The following table summarises effective hole mass and density for 7 crystals of three elements. The values were computed in VASP at the LDA level.

| crystal | structure | hole mass (mₑ) | density (g/cm³) |
|---|---|---|---|
| BeCd2Se3 | Cc | 0.3 | 5.66 |
| W2Pb3O9 | R-3c | 0.8 | 10.05 |
| LuAuO2 | P6_3/mmc | 0.6 | 11.19 |
| B2SeC | I-42d | 0.4 | 4.89 |
| Al3As2P | I-4m2 | 0.3 | 3.34 |
| AlIn3P4 | Cm | 0.2 | 4.37 |
| La3ScO6 | Cm | 2.1 | 6.28 |

At the ends of the range of the density stand LuAuO2 (11.19 g/cm³) and Al3As2P (3.34 g/cm³). Crystals with a larger effective hole mass tend to have a higher density as well, though not without exceptions. The tendency does not hold for La3ScO6 compared with LuAuO2. With effective hole mass values of 2.1 mₑ and 0.6 mₑ, their densities are 6.28 g/cm³ and 11.19 g/cm³, so the density of La3ScO6 is lower.